Band gap and effective electron mass across crystals that contain caesium

Below you'll find 8 crystals that contain caesium with their band gap and effective electron mass. These are calculated values. The method was LDA, run in GPAW. The geometries come from an earlier relaxation with PBE. That is not the method behind the values here.

```
crystal        structure  band gap (eV)  electron mass (mₑ)
Cs2O                R-3m          0.421               0.352
CsRbHgPdI6         I-4m2          0.781               0.437
Cs2AgAuI3Cl3        Fmm2          0.873               0.536
Cs2Au2I3Cl3         Fmm2          0.977               0.390
Cs2Sn2Br3Cl3        Amm2          0.983               0.190
Cs2SnPbBr3Cl3         Pm          1.277               0.210
Cs2Pb2Br3Cl3        Amm2          1.820               0.239
Cs2CdClF3           Immm          3.219               0.495
```

The largest effective electron mass belongs to Cs2AgAuI3Cl3, with 0.536 mₑ. The smallest belongs to Cs2Sn2Br3Cl3, with 0.190 mₑ. In this set, the effective electron mass doesn't follow the band gap in any clear direction. The band gap hardly differs between Cs2Au2I3Cl3 and Cs2Sn2Br3Cl3 (0.977 eV and 0.983 eV). The effective electron mass does: 0.390 mₑ for Cs2Au2I3Cl3, 0.190 mₑ for Cs2Sn2Br3Cl3. One limit applies to the whole list. The calculations do not show whether the crystals can be made, and some are only on paper.